# The bulk modulus and maximum zone-centre phonon frequency without LO shift of crystals that contain oxygen from calculation

For 7 crystals that contain oxygen, the table gives the bulk modulus and maximum zone-centre phonon frequency without LO shift as calculated with PET-OMat-S in UPET.

| crystal | bulk modulus (GPa) | max. phonon at Γ, no LO shift (cm⁻¹) |
|---|---|---|
| WSi2GeO8 (Pmmm) | 223.3 | 909.5 |
| TaSbO5 (Pmc2_1) | 180.3 | 956.8 |
| YNbO4 (P2_1/c) | 167.6 | 781.7 |
| Sr2VAlO6 (P4/mmm) | 160.0 | 682.6 |
| CaAl2GeO6 (Fm-3m) | 149.6 | 763.5 |
| CsYCr2O6 (P4/mmm) | 136.5 | 556.2 |
| CaIr2O6 (P-31m) | 94.4 | 618.0 |

Where the maximum zone-centre phonon frequency without LO shift is higher, the bulk modulus is mostly higher as well. Against this tendency, TaSbO5 has a higher maximum zone-centre phonon frequency without LO shift than WSi2GeO8 (956.8 cm⁻¹ and 909.5 cm⁻¹) and still a lower bulk modulus (180.3 GPa and 223.3 GPa). In the table, the highest bulk modulus belongs to WSi2GeO8 (223.3 GPa) and the lowest bulk modulus to CaIr2O6 (94.4 GPa).

Whether every crystal listed can be synthesized is not established by these calculations. Some are known only on paper.